Crystals of space group R3 that contain oxygen and their calculated formation energy, mean nearest-neighbour distance, lattice parameter c and band gap

The table summarizes the formation energy, mean nearest-neighbour distance, lattice parameter c and band gap computed for 12 crystals of space group R3 that contain oxygen, using the revPBE method as implemented in GPAW 26.7.0.

```
crystal    formation energy (eV/atom)  mean nearest-neighbour distance (Å)  c (Å)  band gap (eV)
ScGaIn2O6                       -1.92                                2.066  14.46           2.26
AlGa2InO6                       -1.84                                1.975  13.88           2.30
Al2GaInO6                       -2.11                                1.946  13.83           2.87
Li2TaSbO6                       -2.02                                1.996  13.86           2.97
LuAlGa2O6                       -2.30                                1.978  13.91           3.04
ScAl2InO6                       -2.52                                1.954  13.58           3.41
Li2TaPO6                        -2.09                                1.824  12.91           3.46
LuAl2GaO6                       -2.57                                1.956  13.91           3.50
Li2TaNbO6                       -2.49                                1.950  14.04           3.52
ScAlGa2O6                       -2.33                                1.964  13.82           3.55
YAl2GaO6                        -2.57                                1.974  13.64           3.90
ScAl2GaO6                       -2.61                                1.935  13.77           4.07
```

In most cases, the formation energy is lower where the band gap is larger. This tendency is not followed by Li2TaPO6 and LuAlGa2O6. Although the band gap of Li2TaPO6 is larger (3.46 eV against 3.04 eV), its formation energy of -2.09 eV/atom is higher than the -2.30 eV/atom of LuAlGa2O6. The band gaps range from 2.26 eV for ScGaIn2O6 to 4.07 eV for ScAl2GaO6.